Densities of states near the Fermi level for a set of crystals that contain tellurium

Using CP2K 2026.2 at the PBE level, we obtained the densities of states near the Fermi level of 15 crystals that contain tellurium, as listed below. Prior to these calculations, all structures were relaxed with r2SCAN. Only the mean atomic mass is derived from the formula, not from the calculations.

<table>
<tr><th>crystal</th><th>mean atomic mass (u)</th><th>DOS within 0.2 eV of the Fermi level (states/eV per atom)</th></tr>
<tr><td>Lu8Te (P-62m)</td><td>169.7</td><td>0.981</td></tr>
<tr><td>LuTe2 (P4/nmm)</td><td>143.4</td><td>0.161</td></tr>
<tr><td>GaAuTe2 (C2/m)</td><td>130.5</td><td>0.493</td></tr>
<tr><td>Bi2TeO2 (I4/mmm)</td><td>115.5</td><td>0.047</td></tr>
<tr><td>GaInTe2 (R-3m)</td><td>109.9</td><td>0.442</td></tr>
<tr><td>Cd3SnTe2Se2 (Pmmm)</td><td>108.6</td><td>0.165</td></tr>
<tr><td>GaAgTe2 (R-3m)</td><td>108.2</td><td>0.533</td></tr>
<tr><td>SbAsTe2Se (Imm2)</td><td>106.2</td><td>0.547</td></tr>
<tr><td>CuBiTeO (P4/nmm)</td><td>104.0</td><td>0.090</td></tr>
<tr><td>GaCuTe2 (R-3m)</td><td>97.1</td><td>0.600</td></tr>
<tr><td>Cd4SnTe2S3 (I4mm)</td><td>92.0</td><td>0.169</td></tr>
<tr><td>In2GeTe2S2 (I-4m2)</td><td>88.8</td><td>0.321</td></tr>
<tr><td>Cu2Te (Cmcm)</td><td>84.9</td><td>0.119</td></tr>
<tr><td>GeAs2Te2S2 (I-4m2)</td><td>77.4</td><td>0.300</td></tr>
<tr><td>Al2TeO2 (I4/mmm)</td><td>42.7</td><td>0.299</td></tr>
</table>

Lu8Te shows the highest density of states near the Fermi level in the set, 0.981 states/eV per atom, and Bi2TeO2 the lowest, 0.047 states/eV per atom. No clear relation between density of states near the Fermi level and mean atomic mass is apparent in this table.